Below, 9 point defects in crystals that contain zirconium are listed together with their outward shift of the neighbours and density of states near the Fermi level, which were obtained from PBE calculations in Quantum ESPRESSO 7.5.

```
crystal,crystal structure,defect,mean outward shift of neighbours (Å),DOS within 0.4 eV of the Fermi level (states/eV per atom)
ZrSiC2,Pmc2_1,"Si vacancy, cell of 31 atoms",0.01,0.1
ZrHfCN,R3m,"C-on-N antisite, cell of 28 atoms",-0.01,0.2
ZrTaC2,P4/mmm,"Zr-on-Ta antisite, cell of 32 atoms",0.05,0.3
ZrTiN2,Pmmn,"Ti vacancy, cell of 31 atoms",0.07,0.4
ZrAs,P6_3/mmc,"As vacancy (site 2 of 2), cell of 31 atoms",0.08,0.4
ZrTi2O,Cmmm,"Ti vacancy, cell of 31 atoms",0.06,0.8
Zr10Al6O,P-31m,"Al-on-Zr antisite (site 3 of 3), cell of 34 atoms",-0.05,0.8
Zr2CuOs,P4/mmm,"Zr-on-Cu antisite, cell of 32 atoms",0.05,0.8
ZrOs2,P6_3/mmc,"Zr-on-Os antisite (6-fold site), cell of 36 atoms",0.06,1.0
```

The smallest outward shift of the neighbours was calculated for the Al-on-Zr antisite in Zr10Al6O and the largest for the As vacancy in ZrAs, with values of -0.05 Å and 0.08 Å respectively. In this set, the outward shift of the neighbours and the density of states near the Fermi level appear to be unrelated.